The table below lists the density, density of states near the Fermi level and Fermi velocity of 13 crystals of space group I4/mmm, which I calculated with r2SCAN+rVV10 in the unnamed code.

| crystal | density (g/cm³) | DOS within 0.2 eV of the Fermi level (states/eV per atom) | mean Fermi velocity (×10⁵ m/s) |
|---|---|---|---|
| CuPt3 | 18.9 | 1.182 | 2.7 |
| InCuAu2 | 14.2 | 0.261 | 14.1 |
| Hf2Cd | 12.2 | 0.637 | 3.5 |
| PdBi2 | 11.8 | 0.396 | 8.8 |
| Pd3Sn | 11.5 | 0.321 | 8.6 |
| InCuPd2 | 10.8 | 0.234 | 10.8 |
| CuAg3 | 10.3 | 0.266 | 13.1 |
| Ag3Sn | 9.9 | 0.268 | 9.7 |
| Ni3Sn | 9.8 | 0.604 | 4.2 |
| InNi3 | 9.7 | 1.371 | 1.9 |
| InNi2Cu | 9.6 | 0.349 | 6.9 |
| TiAl2Ir | 8.5 | 0.601 | 3.3 |
| NbSi2 | 5.7 | 0.285 | 7.3 |

Density of states near the Fermi level and Fermi velocity broadly move in opposite directions. Most crystals with a higher density of states near the Fermi level have a lower Fermi velocity. I find that PdBi2 and NbSi2 break the tendency. PdBi2 has the higher density of states near the Fermi level (0.396 states/eV per atom to 0.285 states/eV per atom), while its Fermi velocity, 8.8 ×10⁵ m/s, is higher than that of NbSi2, 7.3 ×10⁵ m/s. The 3 crystals that contain nickel have a mean density of states near the Fermi level of 0.775 states/eV per atom. For the others the mean is 0.445 states/eV per atom.